The table lists band gap and net spin moment per atom for 9 crystals that contain fluorine, calculated with r2SCAN in the unnamed plane-wave code. Structures were relaxed beforehand with PBE. The mean atomic mass is taken from the formula, not computed.

| crystal | band gap (eV) | net moment per atom (μB) | mean atomic mass (u) |
|---|---|---|---|
| InCuF4 (Cmmm) | 0.00 | 0.02 | 42 |
| Cs4PtRuF12 (P-3m1) | 0.00 | 0.11 | 59 |
| AlInCu2F8 (Immm) | 0.00 | 0.01 | 35 |
| Na4CrPtF12 (R-3m) | 0.00 | 0.11 | 32 |
| Cs3CoF6 (Fm-3m) | 0.00 | 0.40 | 57 |
| FeF3 (R-3c) | 1.52 | 1.25 | 28 |
| CoNiF4 (Cmmm) | 1.75 | 0.17 | 32 |
| CaMnF4 (I4/mcm) | 3.25 | 0.83 | 29 |
| K2MgMnF6 (C2/m) | 3.53 | 0.50 | 27 |

In this table, a larger band gap usually comes with a larger net spin moment per atom. An exception: K2MgMnF6 has a larger band gap than FeF3 (3.53 eV against 1.52 eV), yet its net spin moment per atom is smaller (0.50 μB against 1.25 μB). FeF3 has the largest net spin moment per atom in the table (1.25 μB), and AlInCu2F8 has the smallest net spin moment per atom (0.01 μB).